## Computed density and volume per atom for crystals that contain selenium

Calculations with optB88-vdW, carried out in VASP, provide the density and volume per atom of the 12 crystals that contain selenium listed below. The values of mean atomic mass were taken from the formulas and are not outputs of the calculations.

```
crystal	structure	density (g/cm³)	volume per atom (Å³)	mean atomic mass (u)
Pb2SeS	P4/mmm	7.684	28.386	131.4
PtSe2	Pnnm	9.060	21.567	117.7
GeBi3SbSe7	P3m1	6.777	28.059	114.5
Sn2TeSe	R-3m	6.094	30.245	111.0
In2TeSe	R3m	5.395	33.565	109.1
Cd4TeSe3	P-43m	5.451	31.002	101.8
InSe	P-6m2	5.302	30.345	96.9
InSe	rock salt	6.198	25.959	96.9
ZrSe2	P4_2/nmc	5.672	24.316	83.1
Cu2Se	Pn-3m	4.768	23.921	68.7
ZrSeS	P3m1	4.604	24.314	67.4
MgSe	P4_2/mnm	3.103	27.631	51.6
```

At 9.060 g/cm³, the density of PtSe2 is the highest in this set. That of MgSe, at 3.103 g/cm³, is the lowest. The data indicate that mean atomic mass and density tend to increase together. A higher mean atomic mass is mostly accompanied by a higher density.

One exception is In2TeSe, compared with InSe (rock salt). Although the mean atomic mass of In2TeSe is higher (109.1 u against 96.9 u), its density (5.395 g/cm³) is lower than that of InSe (rock salt) (6.198 g/cm³). Although the atoms of In2TeSe are heavier, its density is lower than that of InSe (rock salt). This follows from the larger volume per atom: 33.565 Å³ for In2TeSe and 25.959 Å³ for InSe (rock salt).